# Point defects in crystals that contain cadmium and their distance to the site's neighbours, maximum gap near the Fermi level, change in volume per atom and substitution energy

The distance to the site's neighbours, maximum gap near the Fermi level, change in volume per atom and substitution energy shown here for 12 point defects in crystals that contain cadmium were not measured but calculated, with PBEsol as implemented in the unnamed plane-wave code.

| crystal | crystal structure | defect | mean distance to neighbours (Å) | max. gap near the Fermi level (eV) | change in volume (%) | substitution energy (eV) |
|---|---|---|---|---|---|---|
| CdCN2 | R-3m | Al-doped, cell of 32 atoms | 2.0410 | 1.7 | -3.01 | -1.403 |
| ZnCd3Te2S2 | Cmm2 | Ga-doped, cell of 32 atoms | 2.5212 | 0.4 | 1.14 | 0.904 |
| Cd2TeSe | P3m1 | Zn-doped, cell of 32 atoms | 2.5859 | 0.2 | -1.29 | -0.122 |
| Zn2CdHgSe2S2 | Pm | Li-doped, cell of 32 atoms | 2.4171 | 0.7 | -2.22 | -1.218 |
| CdSnO3 | Pnma | Ge-doped, cell of 40 atoms | 1.9505 | 0.9 | -1.81 | 0.367 |
| CdTe | zinc blende | Sr-doped, cell of 32 atoms | 3.1317 | 0.7 | 2.48 | -1.668 |
| Mg2Cd3Se5 | I-4m2 | Bi-doped, cell of 50 atoms | 2.8201 | 0.6 | 1.15 | 2.724 |
| Cd3Se2S | Cm | Cl-doped, cell of 36 atoms | 2.7882 | 0.6 | 1.87 | 0.499 |
| Cd8Se3S5 | P3m1 | Cl-doped, cell of 48 atoms | 2.7714 | 0.5 | 1.21 | 0.400 |
| Cd4Hg2SeS5 | Cm | Te-doped, cell of 36 atoms | 2.7578 | 0.2 | 1.80 | 0.605 |
| CdGeP2 | I-42d | Cl-doped, cell of 32 atoms | 2.7401 | 0.6 | 1.59 | 0.191 |
| CdSnP2 | I-42d | Ga-doped, cell of 32 atoms | 2.3943 | 0.2 | -0.58 | 0.189 |

Among these crystals, Al-doped CdCN2 had the smallest change in volume per atom (-3.01 %) and Sr-doped CdTe the largest (2.48 %). In most cases, a larger distance to the site's neighbours was accompanied by a larger change in volume per atom. An exception to this tendency was Bi-doped Mg2Cd3Se5: its distance to the site's neighbours was larger than that of Te-doped Cd4Hg2SeS5 (2.8201 Å against 2.7578 Å), yet its change in volume per atom was smaller (1.15 % against 1.80 %).

Defect energies were computed for the neutral state, taking the pure elements as the reference for atoms added or removed.